The work function, surface energy and density of states near the Fermi level shown below were not measured but calculated, with PBE in VASP, for 9 films with (11-20) faces.

| crystal | crystal structure | film | work function (eV) | surface energy (J/m²) | DOS within 0.2 eV of the Fermi level (states/eV per atom) |
|---|---|---|---|---|---|
| Li3ZnSn(11-20) | R3m | 4.6 Å | 3.47 | 0.586 | 0.26 |
| HfTaC2(11-20) | R-3m | 9.7 Å | 3.71 | 3.470 | 0.38 |
| Ge2SnPb(11-20) | R3m | 6.7 Å | 4.64 | 0.522 | 0.43 |
| Ga2SbP(11-20) | R-3m | 3.7 Å | 4.84 | 0.374 | 0.45 |
| ZrHfNbN3(11-20) | P3m1 | 8.0 Å | 3.37 | 2.459 | 0.50 |
| GeSn(11-20) | NiAs type | 8.2 Å | 4.36 | 0.474 | 0.58 |
| AuPtSn2(11-20) | P-3m1 | 8.6 Å | 4.48 | 0.763 | 0.62 |
| TaAl(11-20) | WC type | 5.9 Å | 3.84 | 2.026 | 0.73 |
| TiS(11-20) | WC type | 9.8 Å | 3.63 | 1.651 | 0.81 |

In most cases, the crystal with the larger work function of a pair is also the one whose surface energy is lower, so one property tends to fall as the other rises. An exception can be found in TaAl(11-20) and Li3ZnSn(11-20). With 3.84 eV, TaAl(11-20) has a larger work function than Li3ZnSn(11-20) with 3.47 eV, yet its surface energy (2.026 J/m²) is higher than the surface energy of Li3ZnSn(11-20) (0.586 J/m²). Of all the crystals listed, Ga2SbP(11-20) has the largest work function (4.84 eV) and ZrHfNbN3(11-20) the smallest (3.37 eV).